Computed volume per atom, density of states near the Fermi level and density of crystals of space group P-6m2

Here are 9 crystals of space group P-6m2 with their volume per atom, density of states near the Fermi level and density. None of these numbers were measured. They come from PBEsol calculations run in CP2K 2026.2. The mean atomic mass is bookkeeping. It follows from the formula of each crystal.

| crystal | volume per atom (Å³) | DOS within 0.2 eV of the Fermi level (states/eV per atom) | density (g/cm³) | mean atomic mass (u) |
|---|---|---|---|---|
| ZrVC2 | 12.9 | 0.347 | 5.367 | 42 |
| Pt3Ir | 14.9 | 1.742 | 21.650 | 194 |
| CrMo2N3 | 9.3 | 0.619 | 8.511 | 48 |
| Pt4SiGe | 15.1 | 0.478 | 16.197 | 147 |
| Zr2TaNbN4 | 11.0 | 0.369 | 9.625 | 64 |
| TaNbPC | 16.1 | 0.494 | 8.161 | 79 |
| Ni4PtGe | 12.0 | 1.345 | 11.569 | 84 |
| LaInGe | 25.9 | 0.230 | 6.979 | 109 |
| TiWC2 | 11.7 | 0.363 | 9.055 | 64 |

At the top for density of states near the Fermi level stands Pt3Ir, with 1.742 states/eV per atom. At the bottom stands LaInGe, with 0.230 states/eV per atom. The density of states near the Fermi level and the density tend to rise together. Where the density of states near the Fermi level is higher, the density is usually higher too.

The tendency does not hold for CrMo2N3 and Pt4SiGe. With 0.619 states/eV per atom against 0.478 states/eV per atom, CrMo2N3 has the higher density of states near the Fermi level, but with 8.511 g/cm³ against 16.197 g/cm³, its density is lower. 3 crystals in the table contain platinum. Their mean density of states near the Fermi level is 1.188 states/eV per atom. For the rest, it is 0.404 states/eV per atom.